### Table of formation energy, volume per atom and density for crystals that contain carbon

This entry holds the formation energy, volume per atom and density of 15 crystals that contain carbon, as calculated with PBEsol in GPAW. Unlike the other columns, the mean atomic mass is taken from the formula rather than calculated.

```
crystal      structure  formation energy (eV/atom)  volume per atom (Å³)  density (g/cm³)  mean atomic mass (u)
KPCO               R3m                     -0.5769                 26.49            1.537                    25
Zr2Ge2SnC        I-4m2                      0.0262                 23.16            5.477                    76
Zr4SeC2S         P-6m2                     -1.4269                 15.44            6.720                    62
Nb2C         CdI2 type                     -0.5647                 13.75            7.961                    66
Ge3Sn2C7          P3m1                      0.9977                 12.52            5.962                    45
Nb4GeC3       P6_3/mmc                     -0.6559                 12.51            7.968                    60
Nb4CN2           I-4m2                     -1.0014                 11.85            8.243                    59
Co3PbC           Pm-3m                      0.1921                 11.41           11.528                    79
Hf2TiTaNbC5       Imm2                     -0.8644                 11.29           10.868                    74
Si4GeC5          I-4m2                     -0.1162                 10.72            3.796                    25
Ta3AlSi2C5          Cm                      0.0636                 10.64            9.735                    62
Ti3Al3C5      P6_3/mmc                     -0.4916                 10.55            4.072                    26
Ta2VMoC4          C2/m                     -0.4293                 10.26           11.264                    70
SiGe2C5          I-42m                      0.4457                  9.80            4.944                    29
GeC7                Cm                      0.6936                  7.15            4.551                    20
```

Crystals with a higher mean atomic mass tend to have a higher density as well, though not in every case. Zr2Ge2SnC and Nb4CN2 go against this tendency. Zr2Ge2SnC has the higher mean atomic mass (76 u against 59 u), yet its density is lower (5.477 g/cm³ against 8.243 g/cm³). Density is mean atomic mass divided by volume per atom. The atoms of Zr2Ge2SnC are heavier than those of Nb4CN2, but they also occupy 23.16 Å³ each compared with 11.85 Å³. The larger volume per atom is therefore what makes Zr2Ge2SnC the less dense crystal. Whether all of these crystals can be made is not something these calculations can tell. Some exist only on paper.